Electron affinity, band gap and ionisation energy of single layers that contain sulfur

The table below covers 9 single layers that contain sulfur and gives the electron affinity, band gap and ionisation energy of each. revTPSS calculations in VASP 6.6.1 supply every value. We take the crystal structures from relaxations carried out with PBEsol.

```
crystal    electron affinity (eV)  band gap (eV)  ionisation energy (eV)
Ge4Te2SeS                    3.26           0.88                     4.1
Ge4Se3S                      3.26           1.02                     4.3
As2Se2S                      3.67           1.70                     5.4
As4SeS5                      3.66           2.02                     5.7
As2S3                        3.67           2.16                     5.8
ScSbS3                       4.27           1.78                     6.1
YSbS3                        4.28           1.91                     6.2
BiSbS3                       5.02           1.29                     6.3
GaS                          3.78           2.57                     6.4
```

In most cases, a crystal whose ionisation energy is higher also has a larger electron affinity. The tendency does not hold for GaS and YSbS3. Although GaS has a higher ionisation energy (6.4 eV, against 6.2 eV for YSbS3), its electron affinity of 3.78 eV is smaller than the 4.28 eV of YSbS3. The mean electron affinity is 4.52 eV among the 3 crystals that contain antimony and 3.55 eV among the others.